The following table gives the calculated elastic constant C33, longitudinal speed of sound, elastic constant C44 and c-axis lattice thermal conductivity at 300 K of 10 crystals that contain arsenic. The calculations were carried out with PET-OMat-S+D3(BJ) in UPET.

| crystal | C33 (GPa) | longitudinal speed of sound (km/s) | C44 (GPa) | c-axis lattice thermal conductivity at 300 K (W/(m K)) |
|---|---|---|---|---|
| Ga4In2Sb3As3 (P3m1) | 105 | 4.07 | 24.3 | 9.02 |
| AlInAs2 (P-4m2) | 87 | 4.68 | 40.8 | 16.86 |
| Al2GaAsP2 (I-4m2) | 121 | 6.41 | 58.3 | 32.16 |
| AlGaIn2As4 (P-4m2) | 87 | 4.46 | 39.5 | 13.01 |
| Al2AsP (P3m1) | 164 | 6.63 | 35.0 | 37.38 |
| Al2InAsP2 (I-4m2) | 107 | 5.80 | 49.6 | 19.63 |
| Al2BAsP2 (I-4m2) | 179 | 7.36 | 58.4 | 16.86 |
| CdPbAs2 (I-42d) | 58 | 3.13 | 20.2 | 3.49 |
| Ga4In3As7 (R3m) | 119 | 4.28 | 25.1 | 9.70 |
| CsZnAs (P-6m2) | 47 | 3.39 | 12.0 | 1.41 |

- The longitudinal speed of sound tends to be higher where the c-axis lattice thermal conductivity at 300 K is higher.
- The tendency does not hold for Al2GaAsP2 and Al2BAsP2. Here Al2GaAsP2 has the higher c-axis lattice thermal conductivity at 300 K (32.16 W/(m K), against 16.86 W/(m K) for Al2BAsP2), but its longitudinal speed of sound, 6.41 km/s, is lower than the 7.36 km/s found for Al2BAsP2.
- At one end of the range lies Al2AsP, with a c-axis lattice thermal conductivity at 300 K of 37.38 W/(m K), and at the other end lies CsZnAs, with a c-axis lattice thermal conductivity at 300 K of 1.41 W/(m K).